Volume per atom and minimum direct gap for crystals of two elements

This table gives the volume per atom and minimum direct gap of 9 crystals of two elements. The values come from vdW-DF-C09 calculations run in SIESTA. No calculation was needed for the mean atomic mass. The formula determines it.

```
crystal    structure  volume per atom (Å³)  mean atomic mass (u)  minimum direct gap (eV)
CdSe     zinc blende                 28.82                    96                    0.589
PbH2            Pnma                 15.78                    70                    0.844
WO3           P4/ncc                 13.25                    58                    1.107
MoO3          P2_1/m                 12.13                    36                    2.437
SiC              R3m                 10.58                    20                    2.776
PbBr2           Pnma                 29.52                   122                    3.177
MgS        NiAs type                 17.79                    28                    3.570
SrH2            Pnma                 14.44                    30                    3.845
SiO2          rutile                  7.97                    20                    5.037
```

A higher mean atomic mass tends to go with a larger volume per atom. The rule does not hold for every pair. Against the trend, the volume per atom of WO3 is smaller than that of MgS, at 13.25 Å³ against 17.79 Å³. This holds although the mean atomic mass of WO3 is higher, at 58 u against 28 u.

The mean volume per atom is 11.12 Å³ for the 3 crystals that contain oxygen. It is 19.49 Å³ for the remaining crystals. Among these crystals, the volume per atom is largest for PbBr2 (29.52 Å³). It is smallest for SiO2 (7.97 Å³).